### Density, Debye temperature and shear modulus across crystals that contain magnesium

The table lists density, Debye temperature and shear modulus for 8 crystals that contain magnesium, calculated with PBEsol in VASP.

```
crystal,density (g/cm³),elastic Debye temperature (K),shear modulus (GPa)
Mg3Zn2CdTe6 (Cm),4.7,187.1,14.83
Y3MgTl2 (P-3m1),7.5,222.2,29.30
Mg2SnTe3 (Immm),5.5,243.0,27.06
CaMg2SbAs (P-3m1),3.7,325.3,31.41
Mg6SbAs2P (Fmm2),3.1,331.3,25.73
MgAl4CdS8 (F-43m),3.1,417.2,34.89
Mg4SiGe (P4/mmm),2.6,487.8,43.70
BaMg3O4 (Pm-3m),4.2,533.6,62.22
```

The table shows a tendency for shear modulus to follow Debye temperature. Crystals with a higher Debye temperature mostly have a higher shear modulus. Mg6SbAs2P and Y3MgTl2 go against this tendency. Mg6SbAs2P has the higher Debye temperature (331.3 K against 222.2 K), yet its shear modulus is lower: 25.73 GPa against 29.30 GPa. At the top of the Debye temperature range is BaMg3O4 with 533.6 K. At the bottom is Mg3Zn2CdTe6 with 187.1 K.